Below, the maximum gap near the Fermi level, defect formation energy and maximum atomic spin moment are listed for 17 point defects in crystals that contain aluminium. These values were obtained from calculations with PBE in SIESTA 5.4.2.

```
crystal     crystal structure                                      defect  max. gap near the Fermi level (eV)  defect formation energy (eV)  max. spin moment of an atom (μB)
RbAlSiO4                 P6_3                Rb vacancy, cell of 41 atoms                                 4.7                          5.18                             0.069
Al3GaO6                   R-3  Al vacancy (site 1 of 2), cell of 39 atoms                                 4.3                         12.03                             0.318
ScAlO3                    R3c                Sc vacancy, cell of 39 atoms                                 4.1                         12.73                             0.497
ScAlGa2O6                  R3                Al vacancy, cell of 39 atoms                                 3.7                         11.30                             0.289
ScAl2GaO6                  R3                Sc vacancy, cell of 39 atoms                                 3.7                         12.70                             0.492
Sr2TaAlO6               Fm-3m         Sr-on-Ta antisite, cell of 40 atoms                                 3.5                         10.85                             0.299
Al2O3                    R-3c            H interstitial, cell of 41 atoms                                 2.5                          3.37                             0.429
Al2GaN3                    Cm  Ga vacancy (site 2 of 2), cell of 35 atoms                                 2.3                          7.05                             0.555
AlInO3                   C2/m                Al vacancy, cell of 29 atoms                                 1.8                         11.76                             0.724
BaAl4PbTe8               P422  Al vacancy (site 1 of 2), cell of 27 atoms                                 1.6                          3.44                             0.186
Li2VAlO4                 P2/m                 V vacancy, cell of 31 atoms                                 1.5                          2.67                             1.219
AlBN2                      Cm            B interstitial, cell of 33 atoms                                 1.5                          3.55                             0.289
AlGa5N6                  P31m  Ga vacancy (site 2 of 2), cell of 35 atoms                                 1.4                          6.97                             0.667
YSc2Al3N6                  Cm  Al vacancy (6-fold site), cell of 23 atoms                                 0.8                          5.69                             0.401
Al3Ga2InN6               P3m1           Al interstitial, cell of 49 atoms                                 0.6                          5.88                             0.126
AlGaInN3                 Pmm2  In vacancy (site 2 of 2), cell of 23 atoms                                 0.4                          5.21                             0.618
AlB4P5                     Cm   P vacancy (site 4 of 5), cell of 29 atoms                                 0.2                          5.29                             0.352
```

Of all crystals listed, the V vacancy in Li2VAlO4 has the largest maximum atomic spin moment, at 1.219 μB, and the Rb vacancy in RbAlSiO4 the smallest, at 0.069 μB. When the crystals are compared by maximum gap near the Fermi level and by maximum atomic spin moment, no clear connection between the two is found.